# Properties of crystals of two elements: minimum direct gaps

The table below lists the minimum direct gaps of 11 crystals of two elements, calculated with LDA (VWN) in FLEUR. For the relaxation of the structures, which was done first, PBE was used. As a quantity determined by the formula, the mean atomic mass is not among the calculated results.

```
crystal    structure  mean atomic mass (u)  minimum direct gap (eV)
AlN         P6_3/mmc                    20                      3.3
TiO2          rutile                    27                      1.8
GaP         wurtzite                    50                      1.1
SiGe        wurtzite                    50                      0.3
In2O3           Ia-3                    56                      0.8
La2O3          P-3m1                    65                      3.8
HfO2          Pca2_1                    70                      4.4
HfO2        I4_1/amd                    70                      4.5
MgTe     zinc blende                    76                      2.1
BaS        rock salt                    85                      2.2
ZnTe     zinc blende                    96                      0.8
```

The mean atomic mass and the minimum direct gap of these crystals show no evident connection. At 4.5 eV, HfO2 (I4_1/amd) has the largest minimum direct gap in the table, and SiGe, at 0.3 eV, has the smallest.